Results for crystals of two elements, density of states near the Fermi level and Fermi velocity

For 12 crystals of two elements, density of states near the Fermi level and Fermi velocity were computed with PBEsol, using Elk, and are collected below. For the structures, a prior r2SCAN relaxation was used.

```
crystal,structure,DOS within 0.2 eV of the Fermi level (states/eV per atom),mean Fermi velocity (×10⁵ m/s)
ZrN,rock salt,0.33,10.19
TlBi2,P6/mmm,0.49,10.35
ZrSi,Cmmm,0.50,4.36
AlSb,R-3m,0.54,13.16
ThIr,Cmcm,0.59,6.08
LaHg2,P6/mmm,0.80,5.03
PtRu2,Immm,0.81,4.84
Nb3Pd,Cmmm,0.85,4.51
ThGa,Cmcm,0.92,3.67
ThAl,Cmcm,1.03,3.42
PtIr,R-3m,1.34,4.83
TiTa,P4/nmm,1.85,3.26
```

Looking down the Fermi velocity column, the values run from 3.26 ×10⁵ m/s for TiTa to 13.16 ×10⁵ m/s for AlSb. Sorting by density of states near the Fermi level roughly reverses the order by Fermi velocity, with a higher density of states near the Fermi level usually meaning a lower Fermi velocity. Compared with ZrSi, LaHg2 has a higher density of states near the Fermi level, 0.80 states/eV per atom against 0.50 states/eV per atom, and nevertheless a higher Fermi velocity, 5.03 ×10⁵ m/s against 4.36 ×10⁵ m/s. Also off the trend are AlSb and ZrN. The density of states near the Fermi level of AlSb is higher (0.54 states/eV per atom against 0.33 states/eV per atom), while its Fermi velocity is higher than that of ZrN (13.16 ×10⁵ m/s against 10.19 ×10⁵ m/s).